Calculated distance to the site's neighbours, change in volume per atom and substitution energy of copper-doped crystals

This table gives calculated distance to the site's neighbours, change in volume per atom and substitution energy for 6 copper-doped crystals. The calculations used PBEsol and were run in VASP 6.6.1.

| crystal | crystal structure | defect | mean distance to neighbours (Å) | change in volume (%) | substitution energy (eV) |
|---|---|---|---|---|---|
| Cs2PtC2 | P-3m1 | Cu-doped, cell of 30 atoms | 1.8803 | -0.206 | 1.7 |
| ZnBe3SeO3 | Pm | Cu-doped, cell of 32 atoms | 2.1294 | -0.655 | 0.7 |
| CrMo3N4 | P-6m2 | Cu-doped, cell of 32 atoms | 2.1303 | 1.143 | 2.7 |
| Al2PtRu | Heusler | Cu-doped, cell of 32 atoms | 2.5535 | -0.404 | 2.0 |
| PdTe2 | Pa-3 | Cu-doped, cell of 24 atoms | 2.6954 | -0.235 | 0.9 |
| LiAl2AgPd4 | R-3m | Cu-doped, cell of 32 atoms | 2.7839 | -1.264 | -0.4 |

Of the crystals listed, Cu-doped CrMo3N4 has the highest substitution energy, at 2.7 eV, and Cu-doped LiAl2AgPd4 has the lowest, at -0.4 eV. There is a general tendency for the substitution energy to be higher when the change in volume per atom is larger. The tendency does not hold for Cu-doped Cs2PtC2 and Cu-doped Al2PtRu: Cu-doped Cs2PtC2 has the larger change in volume per atom of the two, -0.206 % against -0.404 %, but its substitution energy, 1.7 eV, is lower than that of Cu-doped Al2PtRu, 2.0 eV. Only neutral defects are treated, and the energies assume exchange of atoms with the pure elements.